# Density, volume per atom and bulk modulus of crystals that contain carbon

I ran MACE-MPA-0 calculations in MACE for 9 crystals that contain carbon. The table gives their density, volume per atom and bulk modulus.

```
crystal,structure,density (g/cm³),volume per atom (Å³),bulk modulus (GPa)
Hf3WC4,Pm-3m,13.39,11.896,314.6
Hf2TaC3,I4/mmm,13.22,12.015,319.1
Ta3NbC2,P2_1/m,13.15,13.887,283.3
Zr3Ta5C8,R-3m,11.22,11.787,343.7
Nb3CN2,P-3m1,7.92,11.142,321.1
Cr2Mo2CN3,P-6m2,7.80,9.311,388.5
Ge3C,P-6m2,5.21,18.306,56.8
Si3Ge3SnC,Amm2,4.47,20.113,67.8
Si5Ge5C2,P3m1,4.05,18.043,86.0
```

For bulk modulus, Cr2Mo2CN3 is at the top with 388.5 GPa. Ge3C is at the bottom with 56.8 GPa. Bulk modulus and volume per atom mostly move in opposite directions. Where the bulk modulus is higher, the volume per atom is usually smaller. Against this, Hf2TaC3 has a higher bulk modulus than Hf3WC4 (319.1 GPa against 314.6 GPa). Its volume per atom, 12.015 Å³, is larger than that of Hf3WC4, 11.896 Å³. The mean bulk modulus is 70.2 GPa for the 3 crystals that contain germanium. It is 328.4 GPa for all others.